The maximum shift of a host atom, outward shift of the neighbours and maximum gap near the Fermi level of point defects in crystals that contain sulfur from calculation

Gathered in the table are 10 point defects in crystals that contain sulfur, together with their maximum shift of a host atom, outward shift of the neighbours and maximum gap near the Fermi level as calculated with the unnamed code using r2SCAN+rVV10.

| crystal | crystal structure | defect | max. shift of a host atom (Å) | mean outward shift of neighbours (Å) | max. gap near the Fermi level (eV) |
|---|---|---|---|---|---|
| Li3AlGa2Se3S3 | Cm | Li vacancy (site 2 of 2), cell of 35 atoms | 0.08 | 0.027 | 1.19 |
| BaS2 | C2/c | Ba vacancy, cell of 23 atoms | 0.12 | -0.010 | 1.65 |
| ZrPtTeS3 | P3m1 | S-on-Te antisite, cell of 24 atoms | 0.15 | -0.051 | 0.40 |
| SnPb5Te4S2 | Pm | S-on-Te antisite (site 1 of 4), cell of 24 atoms | 0.23 | -0.139 | 0.52 |
| CdPbSeS | R3m | Se-on-Pb antisite, cell of 28 atoms | 0.30 | 0.172 | 1.29 |
| GeSnSeS | Pm | S vacancy (next to 1 Ge and 2 Sn), cell of 31 atoms | 0.37 | -0.331 | 0.55 |
| Sn2SeS | Pmn2_1 | Se vacancy, cell of 31 atoms | 0.48 | -0.379 | 0.62 |
| CdSn5S6 | Pm | S-on-Sn antisite (site 3 of 5), cell of 24 atoms | 0.49 | 0.246 | 0.61 |
| Zn2SeS | P3m1 | S vacancy (site 1 of 3), cell of 47 atoms | 0.67 | -0.203 | 1.50 |
| Cu2SO4 | Fddd | S-on-Cu antisite, cell of 28 atoms | 1.08 | 0.156 | 1.32 |

Across the table, the outward shift of the neighbours and the maximum gap near the Fermi level appear largely unrelated. Those 4 crystals in the table that contain tin show a mean maximum gap near the Fermi level of 0.57 eV, the rest one of 1.23 eV.